# A table of band gap, mean nearest-neighbour distance and density of states near the Fermi level for crystals of space group Pmm2 that contain phosphorus

The table collects r2SCAN results from VASP 6.6.1 for the band gap, mean nearest-neighbour distance and density of states near the Fermi level of 12 crystals of space group Pmm2 that contain phosphorus. Do not count the mean atomic mass among the results. You can work it out from the formula.

\begin{tabular}{lrrrr}
\hline
crystal & band gap (eV) & mean atomic mass (u) & mean nearest-neighbour distance (Å) & DOS within 0.2 eV of the Fermi level (states/eV per atom) \\
\hline
MgCoPI & 0.00 & 60.3 & 2.431 & 0.266 \\
CoPtAsP & 0.00 & 90.0 & 2.373 & 0.572 \\
Ta2WMoP4 & 0.00 & 95.7 & 2.478 & 0.430 \\
Ag3P & 0.00 & 88.6 & 2.801 & 0.267 \\
AlAsPN & 0.00 & 36.7 & 2.082 & 0.191 \\
ZnSnBiP & 0.00 & 106.0 & 2.535 & 0.145 \\
Ta2NbMoP4 & 0.00 & 84.3 & 2.500 & 0.306 \\
CoNiAsP & 0.00 & 55.9 & 2.324 & 0.564 \\
TaNb3As2P2 & 0.00 & 83.9 & 2.567 & 0.152 \\
CoPdAsP & 0.00 & 67.8 & 2.350 & 0.461 \\
MgSnP2C2 & 0.00 & 38.2 & 1.973 & 0.272 \\
TaCrMo2P4 & 0.00 & 68.6 & 2.424 & 0.436 \\
\hline
\end{tabular}

Which crystal has the largest mean nearest-neighbour distance? It is Ag3P, at 2.801 Å. The smallest belongs to MgSnP2C2, at 1.973 Å. The mean atomic mass and the mean nearest-neighbour distance tend to rise together in this table. A crystal with a higher mean atomic mass will most often have a larger mean nearest-neighbour distance. A few may break the pattern. Not every pair follows the trend. For CoPtAsP the mean atomic mass is 90.0 u and the mean nearest-neighbour distance is 2.373 Å. For TaNb3As2P2 they are 83.9 u and 2.567 Å. So CoPtAsP has the higher mean atomic mass, but its mean nearest-neighbour distance is smaller. Look also at Ta2WMoP4 and Ag3P. Here Ta2WMoP4 has the higher mean atomic mass of the two, with 95.7 u against 88.6 u. Still, its mean nearest-neighbour distance of 2.478 Å is smaller than the 2.801 Å found for Ag3P. Now follow one group of the periodic table: CoNiAsP 2.324 Å, CoPdAsP 2.350 Å, CoPtAsP 2.373 Å. Only one element changes, moving down the group. The mean nearest-neighbour distance rises at each step.